## Point defects in crystals that contain barium, calculated distance to the site's neighbours and maximum atomic spin moment

The table below lists the distance to the site's neighbours and maximum atomic spin moment of 10 point defects in crystals that contain barium, as calculated with PBEsol in VASP.

```
crystal     crystal structure                      defect  mean distance to neighbours (Å)  max. spin moment of an atom (μB)
Ba3BiN               P6_3/mmc                    16.7% Al                           3.9147                             0.143
BaSrLi2F6              P4/mmm                      25% Cd                           2.4786                             0.244
BaH2                     Pnma  Sc-doped, cell of 24 atoms                           2.3363                             0.086
Ba2ZrHfO6              P4/mmm   N-doped, cell of 30 atoms                           2.1462                             0.483
Ba2HfTiO6                P4mm   N-doped, cell of 30 atoms                           2.1326                             0.466
Ba6Ni5O15                 R32  Pd-doped, cell of 26 atoms                           2.0001                             1.482
Ba2SrTi3O9               Amm2                     5.56% N                           1.9940                             0.468
BaTiO3                    R3m  Fe-doped, cell of 35 atoms                           1.9320                             1.688
Ba2TaFeO6              P4/mmm                     16.7% N                           1.9065                             2.616
BaEuTi2O6              P4/mmm                     8.33% N                           1.8910                             6.310
```

Crystals with a larger maximum atomic spin moment mostly have a smaller distance to the site's neighbours. An exception is found in Ba3BiN with 16.7% Al and Sc-doped BaH2: Ba3BiN with 16.7% Al has the larger maximum atomic spin moment of the two (0.143 μB against 0.086 μB), yet its distance to the site's neighbours is larger than that of Sc-doped BaH2 (3.9147 Å against 2.3363 Å). Taken together, the 7 crystals that contain oxygen give a mean distance to the site's neighbours of 2.0003 Å, the remaining ones a mean of 2.9099 Å.